### Density of states near the Fermi level and work function for a set of films that contain vanadium

We calculated the density of states near the Fermi level and work function of 19 films that contain vanadium with HSE06. The runs were done in the unnamed plane-wave code. The table shows the results. Before these calculations, the structures were relaxed with r2SCAN.

```
crystal,crystal structure,film,DOS within 0.2 eV of the Fermi level (states/eV per atom),work function (eV)
V8Au(110),I4/mmm,6.3 Å,0.832,4.65
V8Pt(101),I4/mmm,11.4 Å,0.682,3.75
V3Al2WC2(11-20),P3m1,5.8 Å,0.416,3.93
V8N(100),P4_2/mnm,17.2 Å,0.691,4.84
VRh8(110),I4/mmm,11.3 Å,0.898,4.79
TiV2C2(11-20),R-3m,5.9 Å,0.320,3.47
V4W3(001),I4/mmm,10.6 Å,0.760,4.23
V2Ru3Ge2(11-20),R3m,6.2 Å,0.246,4.52
VSi2(11-20),P6_222,7.5 Å,0.386,4.42
V4Pd5(001),I4/mmm,7.4 Å,0.534,4.29
VGe2(11-20),P6_222,6.3 Å,0.321,4.09
VRu(110),CsCl type,8.4 Å,0.638,4.70
Ta6V7(10-11),R-3m,12.8 Å,0.657,4.03
VMo4Si2Ge(101),I4/mcm,10.8 Å,0.553,4.32
V5S4(101),I4/m,5.9 Å,0.336,3.83
V2In(110),I4/mmm,11.2 Å,0.533,4.53
VB2(10-11),P6/mmm,7.8 Å,0.176,4.45
VO2(110),P4_2/mnm,9.6 Å,0.084,6.10
VIr3(311),Cu3Au type,3.4 Å,0.738,4.62
```

The density of states near the Fermi level ranges from 0.084 states/eV per atom for VO2(110) to 0.898 states/eV per atom for VRh8(110). Knowing the work function does not help to predict the density of states near the Fermi level in this set. For V2In(110), the work function is 4.53 eV and the density of states near the Fermi level is 0.533 states/eV per atom. For VB2(10-11), they are 4.45 eV and 0.176 states/eV per atom. So the work function matches closely, but the density of states near the Fermi level clearly differs.